**Calculated mean nearest-neighbour distance, Young's modulus, minimum optical phonon frequency and bulk modulus of crystals of three elements**

The mean nearest-neighbour distance, Young's modulus, minimum optical phonon frequency and bulk modulus listed here for 14 crystals of three elements are calculated values (MACE-MPA-0, MACE 0.3.16).

| crystal | mean nearest-neighbour distance (Å) | Young's modulus (GPa) | min. optical phonon at Γ (cm⁻¹) | bulk modulus (GPa) |
|---|---|---|---|---|
| Tl2ICl (P4/mmm) | 3.446 | 16.9 | -39.2 | 15 |
| NbAlTe2 (P-3m1) | 2.899 | 59.6 | 89.0 | 31 |
| AlGa2Bi3 (I-4m2) | 2.769 | 47.0 | 45.7 | 45 |
| Al2CS (P-4m2) | 2.072 | 150.4 | 193.7 | 115 |
| Ga5In3N8 (Pm) | 1.998 | 181.1 | 92.3 | 127 |
| TaNb3Sb4 (C2) | 2.806 | 174.8 | 46.7 | 148 |
| LiFePt2 (P4/mmm) | 2.643 | 165.9 | 103.5 | 160 |
| Co2PtSi6 (Immm) | 2.347 | 117.6 | 83.7 | 162 |
| VCrP2 (Imm2) | 2.342 | 256.1 | 170.7 | 164 |
| HfWSi (I4mm) | 2.717 | 164.0 | 81.7 | 174 |
| Zr3HfO8 (Immm) | 2.110 | 234.6 | 65.7 | 199 |
| Si7PbC8 (P3m1) | 1.927 | 326.7 | 58.0 | 213 |
| Ti2NbN3 (C2/m) | 2.117 | 351.6 | 111.8 | 267 |
| FeMo3N4 (P2/m) | 2.117 | 404.2 | 54.5 | 348 |

In this table, a higher bulk modulus usually comes with a higher Young's modulus. An exception: Co2PtSi6 has a higher bulk modulus than Ga5In3N8 (162 GPa against 127 GPa), yet its Young's modulus is lower (117.6 GPa against 181.1 GPa).

HfWSi is another exception: its bulk modulus is higher than that of TaNb3Sb4 (174 GPa against 148 GPa), yet its Young's modulus, 164.0 GPa, is lower than the 174.8 GPa of TaNb3Sb4. The 3 crystals that contain nitrogen have a mean bulk modulus of 247 GPa, the others one of 130 GPa. The bulk modulus ranges from 15 GPa for Tl2ICl to 348 GPa for FeMo3N4. Read negative phonon frequencies in the table as imaginary ones. One of them is enough to show that this form of the structure is not stable.